Crystals that contain selenium: calculated band gap and volume per atom

The following table gives calculated values of band gap and volume per atom for 10 crystals that contain selenium. The calculations were carried out in the unnamed plane-wave code at the PBE level.

| crystal | structure | band gap (eV) | volume per atom (Å³) |
|---|---|---|---|
| Sn2Te3Se | R-3m | 0.00 | 29.26 |
| MgSe3 | Cu3Au type | 0.00 | 21.05 |
| CdGa2Se4 | I-4 | 1.34 | 27.00 |
| Zn4SeO3 | P6_3mc | 0.59 | 14.60 |
| BeSe | F-43m | 2.57 | 22.86 |
| Cd5Se2S3 | I-4m2 | 0.75 | 27.45 |
| MgHgSe2 | P-4m2 | 0.56 | 28.70 |
| RuSe3 | P6_3/mmc | 0.00 | 24.16 |
| Si3Se2 | R-3m | 0.00 | 19.60 |
| CsSe | Fd-3m | 0.00 | 38.11 |

No evident connection between the volume per atom and the band gap can be read from the table.